Screening films that contain silver by electron affinity, band gap and ionisation energy

The electron affinity, band gap and ionisation energy shown below for 7 films that contain silver were calculated with PBE, with every run done in GPAW.

| crystal | crystal structure | film | electron affinity (eV) | band gap (eV) | ionisation energy (eV) |
|---|---|---|---|---|---|
| ScAgS2(11-20) | R3m | 7.5 Å | 3.994 | 1.8 | 5.8 |
| AlAgSe2(110) | I-42d | 10.7 Å | 4.144 | 1.6 | 5.8 |
| AgBr(001) | rock salt | 8.8 Å | 4.575 | 0.9 | 5.5 |
| CuAgS(010) | Cmcm | 3.4 Å | 4.024 | 1.2 | 5.2 |
| TlAgSe(010) | Pnma | 9.4 Å | 3.577 | 1.3 | 4.8 |
| AgSbTeSe(11-20) | P3m1 | 6.4 Å | 4.462 | 0.2 | 4.6 |
| AgSbTe2(11-20) | R-3m | 4.4 Å | 3.601 | 0.8 | 4.4 |

AgSbTeSe(11-20) and ScAgS2(11-20) mark the lower and upper limits of the band gap, with 0.2 eV and 1.8 eV respectively. Sorting the table by band gap shows the ionisation energy mostly increasing along with it. The rule does not hold for every pair. Although TlAgSe(010) has the larger band gap (1.3 eV, compared with 0.9 eV for AgBr(001)), its ionisation energy of 4.8 eV is lower than the 5.5 eV of AgBr(001).